# Computed band gaps of crystals that contain phosphorus

We calculated the band gaps of 15 crystals that contain phosphorus with PBE in Quantum ESPRESSO, and the table collects the results. All structures were taken after a relaxation with PBEsol. The formula alone fixes the mean atomic mass, so this column is not a calculated result. With PBE, calculated band gaps tend to fall below the measured values.

| crystal | structure | mean atomic mass (u) | band gap (eV) |
|---|---|---|---|
| HfNbP2 | P-6m2 | 83.34 | 0.00 |
| Y2PBrCl2 | Pmmm | 59.93 | 0.00 |
| ZrAsP | Pmc2_1 | 65.71 | 0.00 |
| YOs4P12 | Im-3 | 71.85 | 0.00 |
| Al3AsPN | P3m1 | 33.47 | 0.00 |
| BaAg4SbP | R3m | 103.08 | 0.00 |
| Na3P | I4/mmm | 24.99 | 0.70 |
| K4CdP2 | R-3m | 47.25 | 0.92 |
| AlGa4In3P8 | Pm | 56.13 | 1.19 |
| Al2AsP | P-4m2 | 39.96 | 1.24 |
| AlGaAsP | Pm | 50.65 | 1.24 |
| K4BeP2 | R-3m | 32.48 | 1.25 |
| AlGa2P3 | P3m1 | 43.23 | 1.59 |
| Al2AsP | Cm | 39.96 | 1.74 |
| ScPO4 | I-4 | 23.32 | 5.22 |

The mean atomic mass and the band gap tend to move in opposite directions: a higher mean atomic mass usually means a smaller band gap. AlGa4In3P8 and Al3AsPN go against this tendency: AlGa4In3P8 has the higher mean atomic mass (56.13 u against 33.47 u), yet its band gap, 1.19 eV, is larger than that of Al3AsPN, 0.00 eV.